GPAW was used to compute the density, effective hole mass and volume per atom of 6 crystals that contain silicon with PBEsol. The table collects the results.

| crystal | structure | density (g/cm³) | hole mass (mₑ) | volume per atom (Å³) |
|---|---|---|---|---|
| Si3Ge7 | R3m | 4.47 | 0.070 | 22.04 |
| Si3GeO8 | Pmmm | 4.73 | 1.267 | 8.34 |
| Si4GeC5 | I-4 | 3.80 | 0.467 | 10.69 |
| ZrSi3Ge2N8 | R-3m | 5.24 | 0.498 | 9.80 |
| ZrHfSiSnO8 | Pmmm | 6.59 | 2.274 | 11.43 |
| ZrSi4C5 | P3m1 | 3.82 | 0.254 | 11.45 |

In most cases, the crystal with the larger volume per atom has the smaller effective hole mass. ZrHfSiSnO8 and ZrSi3Ge2N8 go against the trend. The volume per atom is 11.43 Å³ for ZrHfSiSnO8 and 9.80 Å³ for ZrSi3Ge2N8. But the effective hole mass is 2.274 mₑ for ZrHfSiSnO8 and 0.498 mₑ for ZrSi3Ge2N8, so it is larger for ZrHfSiSnO8.